The following change in volume per atom, density of states near the Fermi level and distance to the site's neighbours of 10 point defects in crystals that contain tin come from calculations I ran in VASP 6.6.1 with PBEsol.

| crystal | crystal structure | defect | change in volume (%) | DOS within 0.4 eV of the Fermi level (states/eV per atom) | mean distance to neighbours (Å) |
|---|---|---|---|---|---|
| Si2GeSnC2 | I-4m2 | As-doped, cell of 30 atoms | −1.68 | 0.13 | 2.00 |
| Si3Ge2SnC2 | Pmm2 | B-doped, cell of 32 atoms | 1.20 | 0.24 | 2.04 |
| Si2Sn | P3m1 | Sb-doped, cell of 36 atoms | 0.08 | 0.19 | 2.59 |
| CdSnP2 | R3m | Sb-doped, cell of 28 atoms | 2.10 | 0.18 | 2.64 |
| Cu2AgSn | P-6m2 | In-doped, cell of 32 atoms | 0.14 | 0.40 | 2.67 |
| PtSn | NiAs type | In-doped, cell of 32 atoms | 0.00 | 0.37 | 2.77 |
| InAu2SnBi2 | R3m | 12.5% As | −1.88 | 0.41 | 2.78 |
| Cu3Sn | P6_3/mmc | 16.7% Pb | 1.22 | 0.26 | 2.79 |
| Cu3Ag3Sn2 | Pmm2 | 12.5% In | −0.20 | 0.27 | 2.87 |
| Sn | I4_1/amd | 12.5% Pb | 2.40 | 0.51 | 3.17 |

Sn with 12.5% Pb has the highest density of states near the Fermi level in the table, at 0.51 states/eV per atom, and As-doped Si2GeSnC2 the lowest, at 0.13 states/eV per atom. On the whole, the distance to the site's neighbours rises with the density of states near the Fermi level, though not for every pair. In-doped Cu2AgSn goes against this. Its density of states near the Fermi level is higher than that of Cu3Sn with 16.7% Pb (0.40 states/eV per atom against 0.26 states/eV per atom), yet its distance to the site's neighbours is smaller (2.67 Å against 2.79 Å). The 3 crystals that contain silicon have a mean density of states near the Fermi level of 0.19 states/eV per atom, against 0.34 states/eV per atom for the others.